**Calculated band gap and lattice parameter a for crystals of space group Fm-3m that contain chlorine**

Values of band gap and lattice parameter a for 14 crystals of space group Fm-3m that contain chlorine are given below. They were computed with SIESTA 5.4.2 using PBEsol.

```
crystal	band gap (eV)	a (Å)
Cs2NaVCl6	0.0	10.221
K2MoCl6	0.0	9.695
Rb2NbCl6	0.0	9.780
Na2PbClF6	0.0	9.340
K2PbClF6	0.0	9.411
Rb2PbClF6	0.0	9.480
Cs2PbClF6	0.0	9.585
Cs2InAgCl6	0.8	10.426
Cs2GeCl6	1.8	10.150
Cs2TeCl6	2.4	10.442
Rb2LaAgCl6	3.5	10.821
Cs2NaBiCl6	3.6	10.808
Cs2LiYCl6	4.8	10.343
Cs2KYCl6	5.1	11.034
```

Lattice parameter a: maximum 11.034 Å for Cs2KYCl6, minimum 9.340 Å for Na2PbClF6. In most cases, the larger the lattice parameter a, the larger the band gap. Cs2TeCl6 and Cs2LiYCl6 do not follow this tendency. The lattice parameter a of Cs2TeCl6 is larger (10.442 Å vs. 10.343 Å), yet its band gap is smaller than that of Cs2LiYCl6 (2.4 eV vs. 4.8 eV). Series with one element changing down a group: Na2PbClF6 9.340 Å, K2PbClF6 9.411 Å, Rb2PbClF6 9.480 Å, Cs2PbClF6 9.585 Å. Lattice parameter a rises monotonically. For the 4 entries that contain lead, the mean lattice parameter a is 9.454 Å. It is 10.372 Å for all other entries.